Worked example: density of states near the Fermi level, defect formation energy, outward shift of the neighbours and maximum shift of a host atom of point defects in crystals that contain molybdenum

We start from a table of 8 point defects in crystals that contain molybdenum. The columns give the density of states near the Fermi level, defect formation energy, outward shift of the neighbours and maximum shift of a host atom, which were obtained from r2SCAN calculations run in the unnamed code.

```
crystal     crystal structure                                                                                    defect  DOS within 0.4 eV of the Fermi level (states/eV per atom)  defect formation energy (eV)  mean outward shift of neighbours (Å)  max. shift of a host atom (Å)
W3Mo5N8                    Pm                                          W-on-Mo antisite (site 2 of 5), cell of 32 atoms                                                       0.37                          0.63                                   0.0                           0.01
NbMoN2                  P-6m2                                                       Mo-on-Nb antisite, cell of 48 atoms                                                       0.56                          1.81                                   0.0                           0.03
TaWMo2N4                P-6m2                                                        W-on-Mo antisite, cell of 32 atoms                                                       0.31                          0.56                                   0.0                           0.05
Zr3WMo2N6                  R3                                         Mo-on-Zr antisite (site 2 of 3), cell of 36 atoms                                                       0.30                          2.31                                   0.0                           0.08
ZrHf2MoPb2               Immm                                                       Pb-on-Hf antisite, cell of 36 atoms                                                       0.59                          1.93                                   0.1                           0.12
Ti3MoN2                  Imm2  Mo-on-Ti antisite (site 3 of 3), −3% biaxial strain in the (001) plane, cell of 30 atoms                                                       0.63                          1.85                                   0.0                           0.13
Ti3MoSi4                 Pmmm       Ti vacancy (site 1 of 3), −1.5% biaxial strain in the (010) plane, cell of 31 atoms                                                       0.54                          1.61                                   0.0                           0.16
Al8Mo3                   C2/m                                               Mo vacancy (11-fold site), cell of 32 atoms                                                       0.25                          1.35                                   0.0                           0.19
```

In this set of crystals, knowing the maximum shift of a host atom tells us little about the defect formation energy. If we sort by maximum shift of a host atom, the Mo vacancy in Al8Mo3 comes out on top with 0.19 Å and the W-on-Mo antisite in W3Mo5N8 ends up last with 0.01 Å. The defect energies are for neutral defects, with atoms exchanged with the pure elements.